For 19 crystals of three elements, we calculated the formation energy and minimum direct gap. The calculations used mBEEF and were carried out in VASP.

\begin{tabular}{lrr}
\hline
crystal & formation energy (eV/atom) & minimum direct gap (eV) \\
\hline
GaIn3N4 (P-43m) & -0.1117 & 0.267 \\
HfRhAs (half-Heusler) & -1.1291 & 0.534 \\
RuWO4 (I4\_1md) & -1.7499 & 0.770 \\
AlIn3N4 (P-43m) & -0.3603 & 0.887 \\
ScPdSb (half-Heusler) & -1.2235 & 1.197 \\
ScPdP (half-Heusler) & -1.1007 & 1.241 \\
LaInSe3 (Pnma) & -1.3427 & 1.315 \\
ZrRhAs (half-Heusler) & -1.1980 & 1.498 \\
GaAgO2 (R-3m) & -1.4276 & 2.290 \\
LaYSe3 (Pnma) & -2.1666 & 2.353 \\
GaAlP2 (R3m) & -0.6198 & 2.413 \\
SiPbO4 (I-4) & -1.8713 & 2.783 \\
ScAgO2 (R-3m) & -2.5299 & 3.282 \\
InSbF6 (R-3) & -2.4099 & 3.941 \\
InAsF6 (R-3) & -2.2606 & 4.170 \\
Mg4ClF7 (Pm) & -3.4764 & 5.357 \\
SiGeO4 (I-4) & -2.4874 & 5.580 \\
Ca4ClF7 (Pm) & -3.9304 & 6.780 \\
Ba4ClF7 (Pm) & -3.9678 & 6.898 \\
\hline
\end{tabular}

The formation energy and the minimum direct gap mostly pull in opposite directions. A higher formation energy usually comes with a smaller minimum direct gap. GaAlP2 and RuWO4 break the pattern. The formation energy of GaAlP2, −0.6198 eV/atom, is higher than the −1.7499 eV/atom of RuWO4. Even so, its minimum direct gap is larger: 2.413 eV against 0.770 eV.